# Films with (001) faces, with calculated work function and density of states near the Fermi level

The table lists 6 films with (001) faces with their work function and density of states near the Fermi level. All values were calculated with RPBE in Quantum ESPRESSO. Before these calculations, all structures were relaxed with PBEsol.

```
crystal      crystal structure    film  work function (eV)  DOS within 0.2 eV of the Fermi level (states/eV per atom)
TiN(001)             rock salt  16.8 Å               2.700                                                        0.4
Ti3CN2(001)             I4/mmm  19.1 Å               2.747                                                        0.3
Ta2C(001)                 Pbcn  10.7 Å               3.445                                                        0.5
NiSi(001)                 Pnma   5.5 Å               4.159                                                        0.6
PtSi(001)                 Pnma   5.9 Å               4.641                                                        0.5
Pt(001)                    fcc   5.9 Å               5.496                                                        1.8
```

A higher density of states near the Fermi level tends to go with a larger work function. The rule does not hold for every pair. TiN(001) and Ti3CN2(001) form an exception. The density of states near the Fermi level of TiN(001) is 0.4 states/eV per atom, against 0.3 states/eV per atom for Ti3CN2(001). The work function of TiN(001) is 2.700 eV, which is smaller than the 2.747 eV of Ti3CN2(001). The largest work function in the table belongs to Pt(001), at 5.496 eV. The smallest belongs to TiN(001), at 2.700 eV.